The workflow computed mean nearest-neighbour distance, lattice parameter b and formation energy for 13 crystals of space group Fmm2 that contain boron. It used MACE-MPA-0 as the method and MACE as the program. The results are collected in the following table.

```
crystal    mean nearest-neighbour distance (Å)  b (Å)  formation energy (eV/atom)
CoNi3B2                                   2.12  6.989                      -0.269
Mn3CoB2                                   2.12  7.041                      -0.401
Fe2CoNiB2                                 2.14  7.041                      -0.254
FeCoNi2B2                                 2.13  7.079                      -0.261
Fe3NiB2                                   2.15  7.114                      -0.263
MnCoNi2B2                                 2.13  7.119                      -0.282
MnFe2CoB2                                 2.12  7.121                      -0.314
Fe3CoB2                                   2.14  7.144                      -0.300
Fe2CoPtB2                                 2.18  7.171                      -0.206
CoNi2PtB2                                 2.17  7.216                      -0.200
Al2B2SbP3                                 2.15  7.379                      -0.118
CoPd3B2                                   2.28  7.452                      -0.033
Al2B2Sb3P                                 2.23  7.795                       0.112
```

The lattice parameter b ranges from 6.989 Å for CoNi3B2 to 7.795 Å for Al2B2Sb3P. Sorting by lattice parameter b gives a rough picture of the mean nearest-neighbour distance. Crystals with a larger lattice parameter b mostly also have a larger mean nearest-neighbour distance.

The tendency does not hold for every pair. For MnFe2CoB2, the lattice parameter b is larger than for Fe2CoNiB2 (7.121 Å and 7.041 Å), but the mean nearest-neighbour distance is smaller (2.12 Å and 2.14 Å). Of the crystals in the table, 10 contain cobalt. Their mean lattice parameter b is 7.137 Å. For the rest the mean is 7.429 Å.